None of the numbers below were measured. The band gaps of these 13 crystals of three elements were calculated with LDA in CP2K. Before these calculations, the structures had been relaxed with PBE. The average atomic mass comes from the chemical formula rather than from the calculations.

```
crystal    structure  mean atomic mass (u)  band gap (eV)
Mn3Fe3Sn2      P-6m2                    71          0.000
AlCuO2          P3m1                    31          0.000
CuAg2Sn       P2_1/m                    99          0.000
Cr2BiP         P-6m2                    86          0.000
CoNi2Si6        Immm                    38          0.000
Ga3SbS4       I4/mmm                    57          0.000
Ga2SeS2         Imm2                    57          0.156
Zn2TeSe         P3m1                    84          0.255
Si3PbC4         P3m1                    42          0.274
MgCo2O4       spinel                    29          0.652
MgCd4Te5        Imm2                   111          0.700
Si6GeC7        I-4m2                    23          1.394
Cs2SnCl6       Fm-3m                    66          2.405
```

Sorting the crystals by band gap does not bring any clear order to their mean atomic masses.

As a rule, the band gaps from LDA are smaller than measured values.